Density, Debye temperature and bulk modulus across crystals of space group I4mm

Below are the density, Debye temperature and bulk modulus of 10 crystals of space group I4mm, each calculated with MACE-MPA-0 using MACE.

```
crystal          density (g/cm³)  elastic Debye temperature (K)  bulk modulus (GPa)
ZrHf3CN3                  11.857                          546.2              287.00
ZrHfTiN3                   8.803                          569.0              268.72
ZrNbPb2O6                  7.801                          258.9              104.85
Li6PbO5                    4.365                          477.2               84.26
SrPd2AsP                   7.044                          255.3               82.06
Sr4Pd8BiSbAs4P2            7.480                          205.2               68.97
LuVHg                     11.223                          192.8               54.39
BaSr3Sb2O                  4.868                          234.5               38.30
Ca4SnAs                    3.232                          273.9               35.50
Ca4BiAs                    3.998                          257.8               32.13
```

Where the bulk modulus is higher, the density is usually higher too. Li6PbO5 and LuVHg do not fit the tendency. With 84.26 GPa against 54.39 GPa, Li6PbO5 has the higher bulk modulus, while its density of 4.365 g/cm³ is lower than the 11.223 g/cm³ of LuVHg. For density, the range runs from 3.232 g/cm³ for Ca4SnAs up to 11.857 g/cm³ for ZrHf3CN3.